Calculated bulk modulus, density, shear modulus and minimum optical phonon frequency for 18 crystals of space group P-6m2. Method PET-OMat-S, program UPET 0.3.1.

```
crystal	bulk modulus (GPa)	density (g/cm³)	shear modulus (GPa)	min. optical phonon at Γ (cm⁻¹)
Li6SeC	35.8	2.1	17.9	105.62
Mg2SbBr	33.1	3.4	7.8	25.38
VAlHN2	189.1	3.9	76.5	135.33
BaSc2Zr	37.0	4.5	11.4	23.03
Ti6CrAlC4	181.0	4.6	104.7	63.35
NaLaNi4Si2	69.5	5.4	31.3	47.84
ScNbInC	106.9	6.4	69.3	56.31
ScNbFe4	117.4	7.4	61.8	92.35
TiNi6SiGe5	146.1	7.7	62.9	-55.91
Sc2TaNbN4	254.5	8.0	192.4	118.77
Co5Ni2SiGe3	170.1	8.2	57.6	71.06
Ni7Sn4	136.9	9.0	44.9	50.17
Ni2Ru2SiGe	219.9	9.3	81.3	-36.45
Ta2Nb3C5	270.9	9.9	98.5	49.98
TaNbCo12Mo2	227.0	10.4	114.8	101.44
NbCo6W	238.1	11.1	124.4	113.20
W2MoC3	366.0	13.1	252.4	139.19
TiAgPt2	138.8	14.0	40.8	49.34
```

Where the bulk modulus is higher, the density is mostly higher too. Sc2TaNbN4 and TiAgPt2 go against the trend. Bulk modulus: 254.5 GPa and 138.8 GPa. Density: 8.0 g/cm³ and 14.0 g/cm³, so the density of Sc2TaNbN4 is lower. Ni7Sn4 and TiAgPt2: nearly equal bulk modulus (136.9 GPa, 138.8 GPa), clearly different density (9.0 g/cm³, 14.0 g/cm³). The phonon frequencies are tabulated below, with imaginary frequencies written as negative numbers. A structure with one or more of these is not stable in this form. The results do not establish that all these crystals can be prepared. Several may exist only on paper.